Table of band gap and lattice parameter a for crystals with the cubic perovskite structure

For 8 crystals with the cubic perovskite structure I give here the band gap and lattice parameter a. The values come from my own calculations with r2SCAN, run in VASP.

\begin{tabular}{lrr}
\hline
crystal & band gap (eV) & a (Å) \\
\hline
NiBiO3 & 0.0 & 3.782 \\
GaInO3 & 0.0 & 3.797 \\
AuHgH3 & 0.0 & 3.875 \\
CaMoO3 & 0.0 & 3.933 \\
HfCdO3 & 0.0 & 4.059 \\
TlHgCl3 & 0.0 & 5.262 \\
RbGeBr3 & 0.6 & 5.487 \\
CaLiBr3 & 3.7 & 5.640 \\
\hline
\end{tabular}

No crystal here exceeds the lattice parameter a of CaLiBr3, which is 5.640 Å, and none falls below that of NiBiO3, which is 3.782 Å. I see a general tendency for the lattice parameter a to be larger in crystals whose band gap is larger. I compared the 4 crystals that contain oxygen with the remainder. Their mean lattice parameter a is 3.893 Å, that of the others 5.066 Å.